# Computed phonon-limited resistivity at 300 K, basal-plane product of resistivity and mean free path and minimum optical phonon frequency for crystals of two elements

Each of the 9 crystals of two elements in the table was calculated with PBEsol using the unnamed code, and the columns give their phonon-limited resistivity at 300 K, basal-plane product of resistivity and mean free path and minimum optical phonon frequency.

| crystal | resistivity from phonons at 300 K (μΩ cm) | basal-plane product of resistivity and mean free path (×10⁻¹⁶ Ω m²) | min. optical phonon at Γ (cm⁻¹) |
|---|---|---|---|
| TiS (NiAs type) | 35.2 | 14.946 | 256 |
| IrRu (WC type) | 8.0 | 5.090 | 170 |
| ZrH (P4_2/mmc) | 25.9 | 16.345 | 144 |
| ZnPt (WC type) | 5.7 | 7.542 | 121 |
| ScTe (NiAs type) | 47.9 | 21.819 | 120 |
| Nb2Mo3 (I4/mmm) | 5.0 | 7.476 | 113 |
| Ag2F (CdI2 type) | 14.1 | 16.981 | 81 |
| AlAg (P-3m1) | 8.0 | 10.362 | 57 |
| AlAu5 (P-62m) | 9.9 | 11.717 | 57 |

Crystals with a higher phonon-limited resistivity at 300 K tend to have a larger basal-plane product of resistivity and mean free path as well, although the trend is not without exceptions. TiS and Ag2F go against this trend. TiS has the higher phonon-limited resistivity at 300 K of the two (35.2 μΩ cm against 14.1 μΩ cm), yet its basal-plane product of resistivity and mean free path, 14.946 ×10⁻¹⁶ Ω m², is smaller than that of Ag2F, 16.981 ×10⁻¹⁶ Ω m². The highest phonon-limited resistivity at 300 K in the table belongs to ScTe (47.9 μΩ cm), the lowest to Nb2Mo3 (5.0 μΩ cm).